# Calculated band gap and electron affinity of films that contain phosphorus

Here we collect calculated values of the band gap and electron affinity for 14 films that contain phosphorus. Every value comes from HSE06+D3(BJ) calculations run in VASP. The geometries used here come from an earlier relaxation with PBEsol.

| crystal | crystal structure | film | band gap (eV) | electron affinity (eV) |
|---|---|---|---|---|
| Al2PN(11-20) | P3m1 | 3.5 Å | 3.6 | 2.8 |
| GaInSbP(11-20) | P3m1 | 8.4 Å | 1.7 | 3.6 |
| BP(10-10) | wurtzite | 8.3 Å | 1.4 | 4.1 |
| Na3AlP2(001) | Ibam | 4.5 Å | 1.3 | 1.9 |
| In3Sb2P(010) | Imm2 | 13.4 Å | 1.0 | 3.9 |
| AgP2(100) | P2_1/c | 11.3 Å | 1.8 | 2.6 |
| AlTlAsP(11-20) | P3m1 | 8.2 Å | 1.5 | 3.9 |
| In2B2SbP3(11-20) | – | 7 Å, Sb at the surface | 1.0 | 4.0 |
| AlB3As2P2(010) | Cm | 3.4 Å | 2.1 | 3.8 |
| AlGaSbP(11-20) | P3m1 | 6.1 Å | 1.0 | 4.4 |
| In3SbP2(100) | I-4m2 | 6.5 Å | 0.7 | 4.4 |
| Al5Sb2P3(100) | I-4m2 | 4.1 Å | 1.9 | 3.5 |
| Al5As4P(100) | Imm2 | 4.0 Å | 2.7 | 3.5 |
| Zn2Si2Sb2AsP(11-20) | – | 8 Å, P at the surface | 0.9 | 4.4 |

For the band gap, the extremes are Al2PN(11-20) (3.6 eV) and In3SbP2(100) (0.7 eV), the former being the largest and the latter the smallest. As a general trend, a crystal with a larger electron affinity tends to have a smaller band gap. The trend does not hold for AlB3As2P2(010) and Na3AlP2(001). Although the electron affinity of AlB3As2P2(010) is larger (3.8 eV against 1.9 eV), its band gap of 2.1 eV is larger than the 1.3 eV of Na3AlP2(001). The mean band gap is 1.2 eV among the 7 crystals that contain antimony and 2.1 eV among those that do not.